# Computed values for point defects in crystals that contain selenium: maximum shift of a host atom and defect formation energy

This table gives 9 point defects in crystals that contain selenium and their maximum shift of a host atom and defect formation energy. All values come from PET-OMat-S calculations run in UPET.

| crystal | crystal structure | defect | max. shift of a host atom (Å) | defect formation energy (eV) |
|---|---|---|---|---|
| CdHgSeS | R3m | Cd-on-Hg antisite, cell of 28 atoms | 0.03 | -0.990 |
| BiSbTe2Se | – | Bi-on-Sb antisite, sheet, cell of 20 atoms | 0.07 | -0.263 |
| SrGa2Se4 | Cccm | Ar interstitial, cell of 29 atoms | 0.10 | 0.862 |
| Cd2SeS | Pm | S-on-Se antisite (site 4 of 4), cell of 32 atoms | 0.10 | -0.044 |
| Mg4TeSeS2 | Cmmm | Se vacancy, cell of 31 atoms | 0.11 | 3.920 |
| Pb2SeS | R-3m | Se-on-Pb antisite, cell of 28 atoms | 0.15 | 2.232 |
| Ga2SeS | – | Ga-on-Se antisite, sheet, cell of 36 atoms | 0.27 | 3.041 |
| Zn3Cd2Te4Se | R3m | Zn-on-Te antisite (site 4 of 4), cell of 30 atoms | 0.43 | 3.155 |
| Ga2SeS2 | I4_1md | S vacancy, cell of 39 atoms | 1.06 | 2.192 |

The defect formation energy and the maximum shift of a host atom tend to rise together. A higher defect formation energy usually goes with a larger maximum shift of a host atom. The tendency does not hold for the Se vacancy in Mg4TeSeS2 and the S vacancy in Ga2SeS2. The defect formation energy of the Se vacancy in Mg4TeSeS2 is higher: 3.920 eV against 2.192 eV. But its maximum shift of a host atom is smaller: 0.11 Å against 1.06 Å. The lowest defect formation energy is found for the Cd-on-Hg antisite in CdHgSeS, with -0.990 eV. The highest is found for the Se vacancy in Mg4TeSeS2, with 3.920 eV. The energies refer to neutral defects, with atoms exchanged with the pure elements.